# Young's moduli of crystals of space group P4/mmm that contain fluorine from calculation

The following table gives the Young's moduli for 9 crystals of space group P4/mmm that contain fluorine. These values come from SevenNet-0 calculations carried out in SevenNet 0.13.0. Unlike the other columns, the mean atomic mass is derived from the formula rather than calculated.

| crystal | mean atomic mass (u) | Young's modulus (GPa) |
|---|---|---|
| Pb2SbF | 139 | 34 |
| Tl2BrF | 127 | 18 |
| Sr2SbF | 79 | 42 |
| Cs2SnPbF6 | 71 | 42 |
| Ca2SbF | 55 | 51 |
| LiAgF2 | 38 | 29 |
| K2ZnCdF6 | 37 | 63 |
| SrCaF4 | 34 | 85 |
| YHF2 | 32 | 76 |

A higher Young's modulus is, in most cases, accompanied by a lower mean atomic mass. Sr2SbF departs from this trend. Its Young's modulus is higher than that of LiAgF2 (42 GPa against 29 GPa), yet its mean atomic mass is higher (79 u against 38 u). Of the crystals in the table, SrCaF4 has the highest Young's modulus (85 GPa) and Tl2BrF the lowest Young's modulus (18 GPa).